A table of volume per atom and density for crystals that contain vanadium

In this example, UPET and PET-OMat-S were used to calculate the volume per atom and density for 19 crystals that contain vanadium, and the results are collected in the table below. The mean atomic mass in the table is not a calculated result. It follows directly from the chemical formula.

\begin{tabular}{lrrrr}
\hline
crystal & structure & volume per atom (Å³) & mean atomic mass (u) & density (g/cm³) \\
\hline
VRuSb & half-Heusler & 18.4 & 91.26 & 8.244 \\
TaVMoO8 & P1 & 13.8 & 41.44 & 4.982 \\
VC & Cmcm & 8.4 & 31.48 & 6.197 \\
Hf3VN4 & Imm2 & 11.0 & 80.31 & 12.142 \\
V3Sn & Pm-3n & 15.3 & 67.88 & 7.376 \\
V4GeSn3 & P2/m & 19.9 & 79.07 & 6.608 \\
ZrHf2VO8 & Pmm2 & 11.0 & 52.26 & 7.920 \\
HfV & WC type & 18.3 & 114.72 & 10.396 \\
LaEuV2O8 & I-4m2 & 15.2 & 43.40 & 4.737 \\
Ti2TaVO8 & Pmm2 & 18.1 & 37.97 & 3.489 \\
SrCaTaVO6 & Pmmm & 12.8 & 45.56 & 5.913 \\
VCoO4 & Cmmm & 9.5 & 28.98 & 5.066 \\
BaVS3 & P6\_3/mmc & 22.4 & 56.89 & 4.210 \\
Hf2VO6 & P-3m1 & 10.4 & 55.99 & 8.966 \\
VPt3 & Cu3Au type & 15.0 & 159.05 & 17.579 \\
VNiSi & P-62m & 12.3 & 45.91 & 6.215 \\
TiV3O8 & Pmmm & 10.4 & 27.39 & 4.375 \\
Ta3VCr2C6 & P3 & 10.7 & 64.15 & 9.932 \\
VW & R-3m & 15.2 & 117.39 & 12.785 \\
\hline
\end{tabular}

- A quick scan shows that the density ranges from 3.489 g/cm³ for Ti2TaVO8 up to 17.579 g/cm³ for VPt3.
- One trend stands out: when the density is higher, the mean atomic mass is in most cases higher too.
- Not every pair follows it. Compare VC and BaVS3: the density of VC is 6.197 g/cm³, that of BaVS3 is 4.210 g/cm³, but for the mean atomic mass we find 31.48 u for VC and 56.89 u for BaVS3, so the mean atomic mass of VC is lower.
- Compare the volumes per atom: 22.4 Å³ for BaVS3 and 8.4 Å³ for VC. This explains why BaVS3 is the less dense crystal even though its atoms are heavier, because density is mean atomic mass divided by volume per atom.
- Splitting the table into two groups helps. Those that contain oxygen, 8 crystals in all, average 5.681 g/cm³ in density, compared with 9.244 g/cm³ for the rest.